Using PBE+U as implemented in SIESTA, the band gap and effective electron mass were computed for 18 crystals that contain oxygen. The table summarizes these values. Before these calculations, the structures had been relaxed with PBE. The column for mean atomic mass comes from the chemical formula alone and not from the calculations.

| crystal | structure | band gap (eV) | mean atomic mass (u) | electron mass (mₑ) |
|---|---|---|---|---|
| SrSn2PbO6 | P4/mmm | 0.75 | 62.8 | 0.2 |
| SrTi2SnO6 | P4mm | 1.65 | 39.8 | 1.0 |
| TiSi2GeN4O2 | P1 | 2.84 | 26.5 | 2.0 |
| MgPbO3 | R3c | 0.86 | 55.9 | 0.3 |
| TaCuO3 | R-3c | 1.14 | 58.5 | 0.6 |
| GeSnO3 | Amm2 | 0.83 | 47.9 | 0.4 |
| HfTiPb2O6 | P4mm | 2.48 | 73.7 | 0.3 |
| Ti2SnPb3O9 | P4mm | 1.06 | 65.3 | 0.5 |
| Ca2TiSnO6 | Pmm2 | 2.44 | 34.3 | 0.6 |
| TiSiN2O | Cm | 2.45 | 24.0 | 2.0 |
| MgGeSn2O6 | R3 | 1.89 | 43.0 | 0.8 |
| Si2CO6 | C222 | 6.07 | 18.2 | 1.0 |
| Ti2GeO6 | C2 | 3.99 | 29.4 | 1.6 |
| TiWO5 | Cc | 2.05 | 44.5 | 1.3 |
| SrTi2PbO6 | Imm2 | 2.63 | 48.7 | 0.9 |
| VCdAgO4 | Pnma | 1.88 | 47.9 | 0.9 |
| TiVO4 | P2_1/m | 1.53 | 27.1 | 1.4 |
| SiGeO4 | Pmn2_1 | 2.34 | 27.5 | 0.3 |

Little separates TiVO4 and SiGeO4 in mean atomic mass (27.1 u and 27.5 u), but their effective electron mass clearly differs, at 1.4 mₑ and 0.3 mₑ respectively. As a rule, though not without exceptions, the crystals whose mean atomic mass is higher are those whose effective electron mass is smaller.

Not every pair follows this rule. With 48.7 u against 27.5 u, SrTi2PbO6 has a higher mean atomic mass than SiGeO4, but its effective electron mass is larger: 0.9 mₑ compared with 0.3 mₑ. If the table is divided into the 5 crystals that contain lead and the others, the mean effective electron mass of the two groups is 0.4 mₑ and 1.1 mₑ respectively.